# Crystals of space group Pmmm that contain chlorine: band gaps

Below you will find 7 crystals of space group Pmmm that contain chlorine, together with their band gaps. These numbers were calculated using GPAW 26.7.0 and PW91. A separate method, PBE, was used to relax the crystal structures before these calculations were run. Unlike the other columns, the mean atomic mass is simply worked out from the formula of each crystal.

| crystal | band gap (eV) | mean atomic mass (u) |
|---|---|---|
| Cs2SnPbICl5 | 1.198 | 90 |
| Sc2PBr2Cl | 0.000 | 53 |
| CsPbI2Cl | 2.384 | 126 |
| Tl2SnPbICl5 | 1.024 | 104 |
| CsSnI2Cl | 1.738 | 108 |
| CsCdI2Cl | 1.666 | 107 |
| CsGeI2Cl | 1.850 | 99 |

The largest band gap in this table is that of CsPbI2Cl, 2.384 eV, while the smallest is that of Sc2PBr2Cl, 0.000 eV. As a rule, crystals with a higher mean atomic mass also have a larger band gap, though there are exceptions. Compared with CsGeI2Cl, CsCdI2Cl has the higher mean atomic mass (107 u against 99 u), yet its band gap of 1.666 eV is smaller than the 1.850 eV of CsGeI2Cl. Look at CsGeI2Cl 1.850 eV, CsSnI2Cl 1.738 eV, CsPbI2Cl 2.384 eV. One element moves down its group each time, yet the band gap does not change in a single direction.